### Worked example: volume per atom and density of crystals that contain sulfur

This exercise uses 9 crystals that contain sulfur. Their volume per atom and density come from calculations with PBE in VASP 6.6.1. The mean atomic mass is not a calculated result. It follows from the formula.

| crystal | structure | mean atomic mass (u) | volume per atom (Å³) | density (g/cm³) |
|---|---|---|---|---|
| Pd2S | Pnnm | 81.63 | 16.23 | 8.352 |
| Zn3S | Cu3Au type | 57.05 | 16.58 | 5.714 |
| Sn3Se2S | P-3m1 | 91.02 | 26.80 | 5.640 |
| ScInS3 | R32 | 51.19 | 25.13 | 3.383 |
| Si3S2 | P-6m2 | 29.68 | 17.61 | 2.798 |
| MgS | Ama2 | 28.18 | 17.79 | 2.631 |
| MgS | WC type | 28.18 | 18.64 | 2.511 |
| BeSO | P4/mmm | 19.02 | 13.92 | 2.269 |
| Li3S2 | Pmna | 16.99 | 21.36 | 1.321 |

Compare the volume per atom with the mean atomic mass. No clear pattern appears. Sn3Se2S has the largest volume per atom in the table, 26.80 Å³. The smallest volume per atom belongs to BeSO, with 13.92 Å³.